# Films with (110) faces that contain selenium and their ionisation energy, mean nearest-neighbour distance and surface energy

The ionisation energy, mean nearest-neighbour distance and surface energy given here for 18 films with (110) faces that contain selenium are calculated values, obtained with PBEsol in VASP.

| crystal | crystal structure | film | ionisation energy (eV) | mean nearest-neighbour distance (Å) | surface energy (J/m²) |
|---|---|---|---|---|---|
| AlCuSe2(110) | I-42d | 7.9 Å | 5.384 | 2.353 | 0.460 |
| ZnSe(110) | zinc blende | 6.1 Å | 5.674 | 2.397 | 0.444 |
| TlCuSe2(110) | I-42d | 8.3 Å | 4.936 | 2.412 | 0.351 |
| GaAgSe2(110) | I-42d | 8.4 Å | 5.682 | 2.422 | 0.333 |
| TiSnSe4(110) | Imma | 10.4 Å | 5.726 | 2.511 | 0.277 |
| MgSe(110) | zinc blende | 12.6 Å | 6.312 | 2.532 | 0.503 |
| MgCdSe2(110) | I-42d | 8.5 Å | 6.062 | 2.545 | 0.412 |
| LiInSe2(110) | I-42d | 4.2 Å | 5.987 | 2.568 | 0.276 |
| Mg2SeS(110) | P4/mmm | 10.6 Å | 5.521 | 2.587 | 0.402 |
| CdSe(110) | zinc blende | 10.8 Å | 5.667 | 2.600 | 0.343 |
| Cd3TeSe2(110) | Cmc2_1 | 4.3 Å | 5.815 | 2.601 | 0.245 |
| Hg2TeSe(110) | Pmc2_1 | 7.8 Å | 5.081 | 2.643 | 0.137 |
| Sn4PbSe5(110) | I4/mmm | 6.0 Å | 3.998 | 2.742 | 0.151 |
| Pb4Se3S(110) | P4/mmm | 6.0 Å | 4.378 | 2.748 | 0.184 |
| SrMgSe2(110) | P4/mmm | 5.9 Å | 4.770 | 2.759 | 0.291 |
| PbSe(110) | rock salt | 4.3 Å | 4.803 | 2.816 | 0.273 |
| SnPb4Se5(110) | I4/mmm | 12.1 Å | 4.253 | 2.865 | 0.237 |
| Pb2TeSe(110) | P4mm | 9.5 Å | 4.538 | 2.941 | 0.252 |

With 0.503 J/m², the surface energy of MgSe(110) is the highest in the table. That of Hg2TeSe(110), 0.137 J/m², is the lowest. In most cases, the mean nearest-neighbour distance is smaller where the surface energy is higher. One departure is seen for Pb2TeSe(110), whose surface energy of 0.252 J/m² is higher than the 0.137 J/m² of Hg2TeSe(110), while its mean nearest-neighbour distance of 2.941 Å is larger than the 2.643 Å of Hg2TeSe(110). A similar exception is presented by Mg2SeS(110) in comparison with TiSnSe4(110). Although a higher surface energy is computed for Mg2SeS(110) (0.402 J/m², against 0.277 J/m² for TiSnSe4(110)), a mean nearest-neighbour distance of 2.587 Å is obtained, which is larger than the value of 2.511 Å for TiSnSe4(110).